Using VASP 6.6.1 with PBE, we calculated the degree of spin polarisation near the Fermi level and density of states near the Fermi level of 13 crystals that contain gallium. Here are the numbers. The geometries come from an earlier relaxation with PBEsol. Unlike the other columns, the mean atomic mass is simply worked out from the formula.

```
crystal     structure  degree of spin polarisation (%)  mean atomic mass (u)  DOS within 0.2 eV of the Fermi level (states/eV per atom)
VGa3            Pm-3n                            34.08                  65.0                                                       1.27
MnGaPt       P6_3/mmc                            31.20                 106.6                                                       0.58
CsGaRe2O6      P4/mmm                            14.43                  67.1                                                       0.57
GaFe3      Cu3Au type                            11.32                  59.3                                                       0.51
GaFe2BiO6          R3                            99.63                  48.6                                                       0.49
MnGa2Hg2         Fmmm                            64.49                 119.1                                                       0.47
MnGa           P4/mmm                            26.00                  62.3                                                       0.46
MnGaNi2        I4/mmm                             8.81                  60.5                                                       0.43
La2GaFeO6      P4/mmm                            66.02                  49.9                                                       0.30
MnGaSe2I         P2/m                            13.70                  81.9                                                       0.29
Ga2FeS4         P-42m                            99.97                  46.2                                                       0.22
MnGaSe2Br        P2/m                            20.70                  72.5                                                       0.21
MnGaSe2Cl        P2/m                            20.25                  63.6                                                       0.18
```

In this table there is no clear relation between the mean atomic mass and the density of states near the Fermi level.